### Calculated density, minimum direct gap, formation energy and volume per atom of crystals of space group P4mm

The calculations covered 7 crystals of space group P4mm. They were done in VASP 6.6.1 with LDA. The table records the density, minimum direct gap, formation energy and volume per atom for each.

<table>
<tr><th>crystal</th><th>density (g/cm³)</th><th>minimum direct gap (eV)</th><th>formation energy (eV/atom)</th><th>volume per atom (Å³)</th></tr>
<tr><td>NaTi2BiO6</td><td>6.02</td><td>2.349</td><td>-2.79</td><td>11.686</td></tr>
<tr><td>YScIn2N4</td><td>7.01</td><td>0.492</td><td>-1.08</td><td>12.427</td></tr>
<tr><td>ZrTiGe2O6</td><td>5.07</td><td>2.313</td><td>-2.55</td><td>12.467</td></tr>
<tr><td>NaSc2NbO6</td><td>4.00</td><td>2.159</td><td>-3.08</td><td>12.536</td></tr>
<tr><td>Sr2HfTiO6</td><td>6.59</td><td>2.622</td><td>-3.68</td><td>12.540</td></tr>
<tr><td>CaSnO3</td><td>5.31</td><td>2.557</td><td>-2.50</td><td>12.943</td></tr>
<tr><td>CsLaO2</td><td>6.11</td><td>1.217</td><td>-2.56</td><td>20.627</td></tr>
</table>

Knowing the density did not help to predict the formation energy here. The two were not clearly related.